Below you'll find the mean nearest-neighbour distance, density of states near the Fermi level and work function of 6 films with (110) faces. Everything was calculated in GPAW 26.7.0 at the r2SCAN level.

| crystal | crystal structure | film | mean nearest-neighbour distance (Å) | DOS within 0.2 eV of the Fermi level (states/eV per atom) | work function (eV) |
|---|---|---|---|---|---|
| NaBi(110) | P4/mmm | 14.4 Å | 3.27 | 0.42 | 3.05 |
| KHg2(110) | Imma | 4.3 Å | 3.23 | 0.61 | 2.67 |
| Li(110) | bcc | 9.7 Å | 2.93 | 0.47 | 3.26 |
| Ta(110) | bcc | 7.0 Å | 2.80 | 1.27 | 4.85 |
| GaFe(110) | CsCl type | 10.2 Å | 2.55 | 0.62 | 4.67 |
| TiTaSi4(110) | F222 | 8.3 Å | 2.51 | 0.50 | 4.19 |

The range of density of states near the Fermi level runs from 0.42 states/eV per atom for NaBi(110) up to 1.27 states/eV per atom for Ta(110). In most cases, a crystal with a larger work function also has a higher density of states near the Fermi level. Li(110) and KHg2(110) don't follow the trend. The work function of Li(110) is 3.26 eV, that of KHg2(110) 2.67 eV, yet Li(110) has the lower density of states near the Fermi level: 0.47 states/eV per atom against 0.61 states/eV per atom.